## A table of ionisation energy, band gap and electron affinity for films that contain scandium

For 6 films that contain scandium, the ionisation energy, band gap and electron affinity were calculated with r2SCAN. The calculations were done in VASP. The table shows the results. These calculations start from structures that had already been relaxed with PBEsol.

| crystal | crystal structure | film | ionisation energy (eV) | band gap (eV) | electron affinity (eV) |
|---|---|---|---|---|---|
| Sc5AlN6(10-10) | P31m | 5.4 Å | 3.13 | 1.244 | 1.9 |
| Y2Sc3N5(110) | I4/mmm | 7.0 Å | 3.31 | 0.564 | 2.7 |
| Sc2InN3(10-10) | P-3m1 | 11.2 Å | 3.71 | 0.425 | 3.3 |
| ScInS2(11-20) | – | 7 Å, S at the surface | 5.10 | 1.112 | 4.0 |
| Sc2BiBrO4(101) | P4/mmm | 7.2 Å | 5.58 | 3.239 | 2.3 |
| Y6Sc3Al3Se4O14(11-20) | – | 8 Å, Se at the surface | 7.06 | 2.927 | 4.1 |

When the electron affinity is larger, the ionisation energy is usually higher too. The trend does not hold for Sc2InN3(10-10) and Sc2BiBrO4(101). Sc2InN3(10-10) has an electron affinity of 3.3 eV, while Sc2BiBrO4(101) has 2.3 eV. However, Sc2InN3(10-10) has an ionisation energy of 3.71 eV, which is lower than the 5.58 eV of Sc2BiBrO4(101). A mean electron affinity of 2.6 eV is found for the 3 crystals that contain nitrogen. The remaining crystals give a mean of 3.5 eV. Among these crystals, the electron affinity is largest for Y6Sc3Al3Se4O14(11-20), with 4.1 eV. It is smallest for Sc5AlN6(10-10), with 1.9 eV.